# Formation energy, density and mean nearest-neighbour distance of crystals that contain platinum

This table covers 10 crystals that contain platinum. The columns give formation energy, density and mean nearest-neighbour distance, calculated with PBEsol in GPAW 26.7.0. Unlike the other values, the mean atomic mass is fixed by the formula.

```
crystal,formation energy (eV/atom),density (g/cm³),mean atomic mass (u),mean nearest-neighbour distance (Å)
Pt2SiGe (P4/mmm),-0.28,13.389,122.72,2.63
Pd3PtSi2Ge2 (Cmc2_1),-0.58,9.717,89.47,2.46
Pt3Si2 (Cmcm),-0.68,14.312,128.28,2.48
CoPtSn4 (P4/mmm),-0.31,9.781,121.48,2.69
AlPtMo6 (Pm-3),-0.19,10.978,99.72,2.51
PtRuSiGe (Pm),-0.56,11.253,99.22,2.44
AlPtMo6 (P-4m2),-0.17,10.979,99.72,2.53
Ag3PtSn4 (P2/m),-0.16,9.491,124.19,2.75
V3Pt (Pm-3n),-0.43,10.678,86.98,2.45
RbTlPtI6 (F-43m),-0.77,6.223,138.48,2.94
```

The formation energy is highest for Ag3PtSn4 (-0.16 eV/atom) and lowest for RbTlPtI6 (-0.77 eV/atom). No clear link between the mean nearest-neighbour distance and the formation energy appears here.

Whether all these crystals can be made is not shown by this kind of calculation. Some are known only on paper.